I used VASP with PBE to calculate the surface energy, density of states near the Fermi level and work function of 8 films that contain palladium. The table collects the results.

```
crystal	crystal structure	film	surface energy (J/m²)	DOS within 0.2 eV of the Fermi level (states/eV per atom)	work function (eV)
NiPdB(100)	Pmn2_1	7.7 Å	2.021	0.52	4.97
NbPd3(100)	I4/mmm	3.9 Å	1.937	1.21	4.85
PdPt(11-20)	R-3m	9.8 Å	1.762	2.00	5.03
TiPdGe(10-10)	P-62m	3.8 Å	1.592	1.31	4.54
HfPd3(0001)	P6_3/mmc	20.9 Å	1.516	0.14	4.80
Zn2NiPd(110)	Pmmm	8.6 Å	1.234	0.38	4.67
LaPd2Sb2(100)	P4/nmm	4.7 Å	0.621	0.59	4.23
PdTeSe(11-20)	P3m1	9.8 Å	0.527	0.30	4.59
```

The work function tends to grow with the surface energy, with some exceptions. The tendency does not hold for TiPdGe(10-10) and Zn2NiPd(110). The surface energy of TiPdGe(10-10) is higher (1.592 J/m² against 1.234 J/m²), but its work function (4.54 eV) is smaller than that of Zn2NiPd(110) (4.67 eV). Of the crystals listed, NiPdB(100) has the highest surface energy (2.021 J/m²) and PdTeSe(11-20) the lowest surface energy (0.527 J/m²).